Quantum ESPRESSO was used to calculate band gaps at the WC level for 8 crystals with the cubic perovskite structure, and the table reports the values obtained. Atomic positions and cell parameters were taken from a preceding PBEsol relaxation. The mean atomic mass follows from the chemical formula and is therefore not an output of the calculations.

```
crystal  band gap (eV)  mean atomic mass (u)
KSnF3              1.5                  43.0
BaTiO3             1.8                  46.6
SrSnO3             1.3                  50.9
HfPbO3             2.4                  86.7
PbZrO3             2.3                  69.3
SrMoO3             0.0                  46.3
NaNbO3             1.6                  32.8
KTaO3              2.2                  53.6
```

The largest value of band gap is found for HfPbO3, the smallest for SrMoO3. The two values are 2.4 eV and 0.0 eV. Crystals with a larger band gap mostly have a higher mean atomic mass as well. The tendency does not hold for NaNbO3 compared with SrSnO3. Although the band gap of NaNbO3 is larger (1.6 eV against 1.3 eV), its mean atomic mass, 32.8 u, is lower than the 50.9 u of SrSnO3.